Using VASP with r2SCAN+rVV10, I obtained the density of states near the Fermi level and density of 10 crystals that contain iridium, listed in the table below. Unlike the other columns, the mean atomic mass was not calculated but obtained from the formula.

| crystal | structure | DOS within 0.2 eV of the Fermi level (states/eV per atom) | mean atomic mass (u) | density (g/cm³) |
|---|---|---|---|---|
| ZrIr3 | Cu3Au type | 0.65 | 167 | 17.963 |
| CaIr2 | cubic Laves | 0.90 | 142 | 13.244 |
| IrRu2 | CdI2 type | 0.87 | 131 | 15.876 |
| TaCo2Ir | P4/mmm | 0.62 | 123 | 15.929 |
| TiIr | CsCl type | 1.70 | 120 | 13.390 |
| Al2Ir | I4/mmm | 0.31 | 82 | 9.672 |
| TiNiIr2Si4 | Pm | 0.48 | 75 | 9.003 |
| IrO2 | I4_1/amd | 0.58 | 75 | 10.204 |
| Al3Ir | P-6m2 | 0.40 | 68 | 7.545 |
| Ni2IrSi6 | I4/mmm | 0.15 | 53 | 6.462 |

I obtain the highest density of states near the Fermi level for TiIr, with 1.70 states/eV per atom, and the lowest for Ni2IrSi6, with 0.15 states/eV per atom. The density of states near the Fermi level and the mean atomic mass mostly rise together in this table: a higher density of states near the Fermi level usually goes with a higher mean atomic mass. This does not hold for TiIr and ZrIr3. Although the density of states near the Fermi level of TiIr is higher (1.70 states/eV per atom compared with 0.65 states/eV per atom), its mean atomic mass of 120 u is lower than the 167 u of ZrIr3.